In this experiment the density and mean nearest-neighbour distance of 9 crystals of three elements were computed with PBE+D3(BJ), and VASP 6.6.1 was used for all runs. The table collects the results.

```
crystal           density (g/cm³)  mean nearest-neighbour distance (Å)
Sb3TeSe2 (P-3m1)              6.4                               2.8903
MgSnTe2 (P-6m2)               4.3                               2.8245
CuAg5Sn6 (P-3m1)              8.3                               2.7568
Sc2I3Br3 (R3)                 4.4                               2.7397
CdPbSe2 (P-6m2)               5.9                               2.7072
LiGaI4 (P-4m2)                4.8                               2.6956
In2Se2S (P3m1)                5.7                               2.6650
MgCdO2 (P-4m2)                5.0                               2.0412
Ga4PN3 (P-43m)                5.4                               2.0405
```

Between the mean nearest-neighbour distance and the density, no consistent trend can be seen here. In the density column, the top value is found for CuAg5Sn6 and the bottom value for MgSnTe2, 8.3 g/cm³ and 4.3 g/cm³ respectively.